**Fermi velocities of crystals of two elements**

Calculations with r2SCAN in VASP 6.6.1 gave Fermi velocities for 7 crystals of two elements, as tabulated below. Crystal structures were relaxed beforehand with PBE. The mean atomic mass is not a calculated result. It follows from the formula.

```
crystal   structure  mean atomic mass (u)  mean Fermi velocity (×10⁵ m/s)
Au3Pd    Cu3Au type                174.33                             8.9
AuPd           R-3m                151.69                             5.3
NaHg2        P6/mmm                141.39                             9.5
SiPb          I-4m2                117.64                            12.1
ZrAs      rock salt                 83.07                             7.5
ZrSe2      fluorite                 83.06                             3.1
SiSn          I-4m2                 73.40                            12.6
```

SiSn has the highest Fermi velocity, 12.6 ×10⁵ m/s, and ZrSe2 the lowest, 3.1 ×10⁵ m/s. Knowing mean atomic mass gives no clear indication of Fermi velocity for these crystals. A similar mean atomic mass does not mean a similar Fermi velocity: ZrAs and ZrSe2 have 83.07 u and 83.06 u, but 7.5 ×10⁵ m/s and 3.1 ×10⁵ m/s.